# Computed outward shift of the neighbours and density of states near the Fermi level for point defects in crystals that contain nitrogen

The following table holds outward shift of the neighbours and density of states near the Fermi level of 17 point defects in crystals that contain nitrogen, as computed with PBE in VASP.

\begin{tabular}{lrrrr}
\hline
crystal & crystal structure & defect & mean outward shift of neighbours (Å) & DOS within 0.4 eV of the Fermi level (states/eV per atom) \\
\hline
GaInAsN & R3m & In-on-As antisite, cell of 28 atoms & 0.117 & 0.166 \\
HfTi2N3 & P-3m1 & N vacancy (next to 6 Ti), cell of 23 atoms & 0.077 & 0.424 \\
ScN & rock salt & N vacancy, cell of 31 atoms & 0.075 & 0.138 \\
TiN & I4/mmm & Ti vacancy, +3.6\% biaxial strain in the (001) plane, cell of 31 atoms & 0.062 & 0.453 \\
WMoN2 & P3m1 & W vacancy, cell of 35 atoms & 0.056 & 0.612 \\
Nb4C3N & Fmm2 & C vacancy (site 1 of 2), cell of 23 atoms & 0.052 & 0.586 \\
WMo3N4 & P-3m1 & Mo vacancy (site 1 of 2), cell of 31 atoms & 0.031 & 0.391 \\
Nb2VN3 & P-6m2 & N vacancy (next to 3 Nb and 3 V), cell of 23 atoms & 0.029 & 0.397 \\
Fe3N & P6\_322 & Fe vacancy, cell of 23 atoms & 0.009 & 0.882 \\
MoN & P6\_3/mmc & Mo vacancy (site 2 of 2), cell of 31 atoms & 0.008 & 0.413 \\
TaMoN2 & P6\_3/mmc & Ta-on-Mo antisite, cell of 32 atoms & 0.001 & 0.289 \\
HfN & rock salt & N vacancy, cell of 31 atoms & -0.009 & 0.328 \\
TaN & P-62m & N vacancy, cell of 35 atoms & -0.022 & 0.193 \\
TiNbCN & P4/mmm & Ti-on-Nb antisite, cell of 32 atoms & -0.026 & 0.397 \\
VMoN2 & P-3m1 & V-on-Mo antisite, cell of 36 atoms & -0.036 & 0.468 \\
TiGa3N4 & Pm-3m & N vacancy (next to 4 Ga and 2 Ti), cell of 31 atoms & -0.119 & 0.281 \\
CaN2 & I4/mmm & N vacancy, cell of 23 atoms & -0.359 & 0.483 \\
\hline
\end{tabular}

Comparing the density of states near the Fermi level with the outward shift of the neighbours across the table reveals no clear pattern. Among these crystals, the In-on-As antisite in GaInAsN shows the largest outward shift of the neighbours (0.117 Å), while the N vacancy in CaN2 shows the smallest (-0.359 Å).